## Maximum gap near the Fermi level and substitution energy of gallium-doped crystals

We calculated the maximum gap near the Fermi level and substitution energy of 11 gallium-doped crystals with PBEsol, using VASP. The results are given in the table.

```
crystal      crystal structure                                                                 defect  max. gap near the Fermi level (eV)  substitution energy (eV)
TiSi2O6                     C2                                             Ga-doped, cell of 36 atoms                                4.15                      6.13
BeF2                    P6_222                                             Ga-doped, cell of 27 atoms                                4.13                      4.65
AlN                   wurtzite   Ga-doped, +2.4% biaxial strain in the (0001) plane, cell of 72 atoms                                3.56                      1.78
MgSnO3                     R-3                                             Ga-doped, cell of 40 atoms                                2.32                      3.24
TiO2                  I4_1/amd                                             Ga-doped, cell of 30 atoms                                2.27                      6.04
AlP                   wurtzite                                             Ga-doped, cell of 36 atoms                                1.78                      0.38
MgCdS2                    R-3m                                             Ga-doped, cell of 28 atoms                                0.95                      0.59
Mg2HfSiAs4                 I-4                                             Ga-doped, cell of 32 atoms                                0.84                      0.67
MgZn3O4                     Cm  Ga-doped, −2.4% biaxial strain in the (11-20) plane, cell of 32 atoms                                0.84                     -0.12
InAg2BSe4                  I-4                                             Ga-doped, cell of 32 atoms                                0.54                     -0.16
Zn3CdTe2Se2                 Pm                                             Ga-doped, cell of 32 atoms                                0.53                      1.03
```

The maximum gap near the Fermi level ranges from 0.53 eV for Ga-doped Zn3CdTe2Se2 to 4.15 eV for Ga-doped TiSi2O6. Crystals with a larger maximum gap near the Fermi level mostly have a higher substitution energy as well. The tendency does not hold for Ga-doped AlP and Ga-doped Zn3CdTe2Se2. Although the maximum gap near the Fermi level of Ga-doped AlP is larger (1.78 eV against 0.53 eV), its substitution energy is lower (0.38 eV against 1.03 eV).